We calculated the change in volume per atom, distance to the site's neighbours and substitution energy of 8 arsenic-doped crystals that contain carbon with PET-OMat-S. The calculations were run in UPET. The results are in the table.

```
crystal  crystal structure                                                              defect  change in volume (%)  mean distance to neighbours (Å)  substitution energy (eV)
CN                    Pnnm                                          As-doped, cell of 32 atoms                   7.1                             1.77                      5.98
NiCN2                 Cmcm                                          As-doped, cell of 32 atoms                   4.8                             1.78                      2.70
GeSiC2               P-4m2                                          As-doped, cell of 32 atoms                   4.7                             2.23                      2.56
ZrSiC2                P3m1                                          As-doped, cell of 48 atoms                   2.8                             2.30                     -0.06
Al2CS                  R3m  As-doped, −2% biaxial strain in the (0001) plane, cell of 28 atoms                   1.8                             2.36                      0.33
Al4C3                 R-3m                                          As-doped, cell of 63 atoms                   1.0                             1.87                      3.58
Si3GeC2               P3m1                                          As-doped, cell of 24 atoms                   0.6                             2.07                      1.09
SnGeSiC               P3m1                                          As-doped, cell of 36 atoms                  -0.8                             2.12                      1.32
```

The distance to the site's neighbours and the substitution energy tend to move in opposite directions. A crystal with a larger distance to the site's neighbours usually has a lower substitution energy. Compare As-doped GeSiC2 with As-doped Si3GeC2. The distance to the site's neighbours is larger for As-doped GeSiC2 (2.23 Å) than for As-doped Si3GeC2 (2.07 Å). But the substitution energy of As-doped GeSiC2 (2.56 eV) is higher than that of As-doped Si3GeC2 (1.09 eV). As-doped CN has the highest substitution energy in the table, at 5.98 eV. As-doped ZrSiC2 has the lowest substitution energy, at -0.06 eV. The mean substitution energy is 1.23 eV for the 4 crystals that contain silicon. It is 3.15 eV for the other crystals. Compare As-doped CN and As-doped NiCN2. Their distance to the site's neighbours is nearly equal, at 1.77 Å and 1.78 Å. Their substitution energy differs clearly, at 5.98 eV and 2.70 eV.

The defects carry no charge. Their energies count atoms as exchanged with the pure elements.